## Calculated distance to the site's neighbours and change in volume per atom of point defects in crystals that contain aluminium

The following table contains calculated values of distance to the site's neighbours and change in volume per atom for 16 point defects in crystals that contain aluminium. The calculations were carried out in UPET with PET-OMat-S+D3(BJ).

| crystal | crystal structure | defect | mean distance to neighbours (Å) | change in volume (%) |
|---|---|---|---|---|
| ScAl4InN6 | Cm | 25% Cd | 2.24 | 8.57 |
| Al2Ga2GeO8 | C2/m | Cd-doped, cell of 26 atoms | 2.21 | 4.50 |
| TaAlPb2O6 | Pmm2 | 16.7% F | 2.05 | 2.98 |
| Ga3AlN4 | Cmmm | 12.5% C | 2.09 | 1.39 |
| Al5GaN6 | P31m | 5.56% C | 1.91 | 1.25 |
| AlGa4In3Se8 | P3m1 | 25% Hg | 2.70 | 1.21 |
| YAl3N4 | Cm | 12.5% C | 2.02 | 1.06 |
| Al3InAs4 | P-43m | Mg-doped, cell of 32 atoms | 2.57 | 1.00 |
| Al5SbAs2P2 | Imm2 | Si-doped, cell of 30 atoms | 2.41 | 0.86 |
| Al4Ga2As3P3 | P3m1 | Mg-doped, cell of 48 atoms | 2.47 | 0.72 |
| Al2Fe | Fddd | Mn-doped, cell of 48 atoms | 2.55 | 0.23 |
| ScAl2GaN4 | Pm | Zr-doped, +3% biaxial strain in the (010) plane, cell of 32 atoms | 2.07 | 0.18 |
| Al2In2Sb3As | Pm | Ge-doped, cell of 32 atoms | 2.55 | 0.15 |
| Al5InN6 | P3m1 | O-doped, cell of 48 atoms | 1.98 | -0.07 |
| Al2O3 | C2/m | 25% Si | 1.76 | -0.68 |
| ZnAl2O4 | spinel | 12.5% Ga | 1.87 | -0.78 |

The smallest change in volume per atom in this set, -0.78 %, belongs to ZnAl2O4 with 12.5% Ga, and the largest change in volume per atom, 8.57 %, belongs to ScAl4InN6 with 25% Cd. No clear relation between distance to the site's neighbours and change in volume per atom can be seen in this table. The distance to the site's neighbours of ScAl4InN6 with 25% Cd (2.24 Å) is close to that of Cd-doped Al2Ga2GeO8 (2.21 Å). Their change in volume per atom, however, differs clearly, with 8.57 % for ScAl4InN6 with 25% Cd against 4.50 % for Cd-doped Al2Ga2GeO8.